## Formation energy and band gap for crystals of space group R-3m

The formation energy and band gap given here for 13 crystals of space group R-3m come from PBE+D3(BJ) calculations in CP2K.

<table>
<tr><th>crystal</th><th>formation energy (eV/atom)</th><th>band gap (eV)</th></tr>
<tr><td>AgSbS2</td><td>-0.26</td><td>0.0</td></tr>
<tr><td>Bi2Te3</td><td>-0.25</td><td>0.2</td></tr>
<tr><td>Ca2Hg3Ge</td><td>-0.37</td><td>0.0</td></tr>
<tr><td>Hg2AsBr</td><td>-0.11</td><td>0.0</td></tr>
<tr><td>MgZnO2</td><td>-2.07</td><td>2.5</td></tr>
<tr><td>HgBiO2</td><td>-0.60</td><td>0.0</td></tr>
<tr><td>P5I2</td><td>0.16</td><td>0.0</td></tr>
<tr><td>BaHgO2</td><td>-1.65</td><td>2.3</td></tr>
<tr><td>Sr2IN</td><td>-1.33</td><td>1.9</td></tr>
<tr><td>MgSiN2</td><td>-1.07</td><td>4.3</td></tr>
<tr><td>KNaCl2</td><td>-2.06</td><td>5.1</td></tr>
<tr><td>AgAsS2</td><td>-0.18</td><td>0.2</td></tr>
<tr><td>MgS2</td><td>-0.94</td><td>0.9</td></tr>
</table>

The formation energy is highest for P5I2 and lowest for MgZnO2, at 0.16 eV/atom and -2.07 eV/atom. A larger band gap tends to go with a lower formation energy. The tendency fails for AgAsS2 compared with HgBiO2: band gap 0.2 eV against 0.0 eV, yet formation energy -0.18 eV/atom against -0.60 eV/atom, so its formation energy is higher despite its larger band gap. Of the crystals, 3 contain oxygen. Their mean formation energy is -1.44 eV/atom, against -0.64 eV/atom for the rest.